Listed here are 13 crystals that contain tantalum together with their maximum zone-centre phonon frequency without LO shift and formation energy, which were obtained from MACE-MPA-0 calculations in MACE 0.3.16. It should be kept in mind that such calculations do not tell whether every one of these crystals can be made. Several exist only on paper.

| crystal | structure | max. phonon at Γ, no LO shift (cm⁻¹) | formation energy (eV/atom) |
|---|---|---|---|
| TaCu | WC type | 162.66 | 0.284 |
| TaGe | zinc blende | 184.84 | 1.028 |
| TaNbW | Amm2 | 220.65 | -0.053 |
| Ta6Co7 | R-3m | 283.34 | -0.235 |
| Ta4AlTe4Se4 | F-43m | 291.58 | -0.629 |
| TaNbSiC | Pmm2 | 324.10 | -0.205 |
| ZrHfTaN3 | P-3m1 | 502.33 | -1.523 |
| SrTa2SnO6 | P4/mmm | 607.18 | -2.605 |
| Ta5Nb5N12 | P321 | 632.53 | -1.147 |
| TaInGe2O6 | P4/mmm | 772.93 | -1.616 |
| ScTa2AlO8 | I-4 | 789.93 | -3.148 |
| Sc2TaNbO8 | Pnc2 | 812.70 | -3.208 |
| Li2TaNbO6 | P4/mmm | 894.60 | -2.599 |

The lowest maximum zone-centre phonon frequency without LO shift is found for TaCu (162.66 cm⁻¹), the highest maximum zone-centre phonon frequency without LO shift for Li2TaNbO6 (894.60 cm⁻¹). Moving to entries with a higher maximum zone-centre phonon frequency without LO shift, one usually finds that the formation energy is lower. This does not hold for TaInGe2O6 compared with SrTa2SnO6. With a higher maximum zone-centre phonon frequency without LO shift, 772.93 cm⁻¹ versus 607.18 cm⁻¹, TaInGe2O6 nonetheless has a higher formation energy, -1.616 eV/atom versus -2.605 eV/atom. Averaged over the 5 entries that contain oxygen, the maximum zone-centre phonon frequency without LO shift is 775.47 cm⁻¹, whereas the remaining crystals average 325.25 cm⁻¹.